### Calculated density and band gap of crystals that contain oxygen

We report calculated density and band gap for 15 crystals that contain oxygen. Calculations used PBE in CP2K. The mean atomic mass column is obtained from composition alone, not from the calculations.

```
crystal	structure	density (g/cm³)	band gap (eV)	mean atomic mass (u)
ZrTiO4	Pmn2_1	2.92	3.214	33.8
Si3GeP4SeO	P1	3.00	0.907	37.6
Na2ZrAlBO6	R3m	3.05	2.974	24.6
W2MoS6O3	Cmmm	4.22	0.000	58.7
ZrO2	Pbcn	5.26	3.653	41.1
Ca2TiTaO6	P4/mmm	5.43	0.000	40.5
Cd2TeO	P3m1	5.96	0.000	92.1
NaTaO3	R-3	6.29	4.808	50.4
CaOsTeO2	P4/mmm	6.97	0.000	78.0
LaLuAl2O6	I-42m	7.21	3.815	46.4
HfGeO3	cubic perovskite	7.32	1.455	59.8
AlCuW2O8	P2	7.61	0.738	48.9
CaOsO3	I4/mcm	7.75	0.000	55.7
NbPb2BiO6	P4/mmm	8.48	0.000	81.2
CeHf3O8	Pm-3m	9.73	2.186	67.0
```

A higher density is mostly accompanied by a higher mean atomic mass. For CaOsO3 and Cd2TeO the trend does not hold: CaOsO3 has the higher density (7.75 g/cm³, 5.96 g/cm³ for Cd2TeO), and its mean atomic mass of 55.7 u is lower than the 92.1 u of Cd2TeO. Cd2TeO is the less dense of the two even though its atoms are heavier. The reason is volume: its volume per atom is 25.65 Å³, compared with 11.92 Å³ for CaOsO3, and density equals mean atomic mass divided by volume per atom. Another exception concerns LaLuAl2O6 and W2MoS6O3. Although LaLuAl2O6 has the higher density of the two (7.21 g/cm³ against 4.22 g/cm³), the mean atomic mass of LaLuAl2O6 is lower (46.4 u against 58.7 u). Despite heavier atoms, W2MoS6O3 falls below LaLuAl2O6 in density. This follows from the larger volume per atom, 23.09 Å³ against 10.68 Å³, as density is the ratio of mean atomic mass to volume per atom. Mean density: 3.74 g/cm³ for the 3 crystals that contain zirconium, 6.66 g/cm³ for the rest. The density ranges from 2.92 g/cm³ for ZrTiO4 to 9.73 g/cm³ for CeHf3O8.